Calculated density of states near the Fermi level and work function are given for 9 films with (100) faces. The calculations were done with PBE in GPAW. Before these calculations, the structures had been relaxed with PBEsol.

```
crystal        crystal structure                    film  DOS within 0.2 eV of the Fermi level (states/eV per atom)  work function (eV)
BaPd2As2(100)             I4/mmm                   8.9 Å                                                       0.41               3.708
Sn(100)                        –  9 Å, Sn at the surface                                                       0.49               4.029
RhTe2(100)                  Pnnm                   5.4 Å                                                       0.79               4.572
CuSe2(100)                  Pnnm                  12.4 Å                                                       0.48               4.962
Ti2WSi6(100)                C2/m                   8.1 Å                                                       0.46               4.160
CoIr2(100)                  Immm                   4.0 Å                                                       1.61               4.724
InAgSe2(100)              P4/nmm                   5.9 Å                                                       0.59               4.712
Mn3CuAs2(100)                  –  7 Å, Cu at the surface                                                       0.67               4.341
ZrNiSi2(100)              Pmn2_1                   7.7 Å                                                       0.34               3.989
```

Of all entries, the work function of CuSe2(100) is largest (4.962 eV). That of BaPd2As2(100) is smallest (3.708 eV). In most cases, a higher density of states near the Fermi level goes with a larger work function. Exceptions may occur. One exception is RhTe2(100) compared with CuSe2(100): RhTe2(100) has the higher density of states near the Fermi level of the two (0.79 states/eV per atom against 0.48 states/eV per atom), yet its work function is smaller (4.572 eV against 4.962 eV).